The mean nearest-neighbour distance and formation energy in the following table are calculated values. They were obtained with r2SCAN in VASP for 9 crystals that contain selenium.

```
crystal        structure  mean nearest-neighbour distance (Å)  formation energy (eV/atom)
MgPb2Te2Se          I4mm                                 2.95                      -0.697
NbPdSe             P2_13                                 2.59                      -0.213
Sr2HfSe4          I4/mmm                                 2.71                      -1.885
Ge6Te5Se              Cm                                 2.76                      -0.052
LiSiBSe4             I-4                                 2.17                      -0.603
GePb3Se4          P4/mmm                                 2.94                      -0.517
CdHg3Te3Se            Cm                                 2.77                      -0.297
Zn4SeS3             P3m1                                 2.35                      -0.937
ScRhSe      half-Heusler                                 2.62                      -1.167
```

No clear connection between the mean nearest-neighbour distance and the formation energy can be seen in this table. The highest formation energy in the table belongs to Ge6Te5Se and the lowest formation energy to Sr2HfSe4.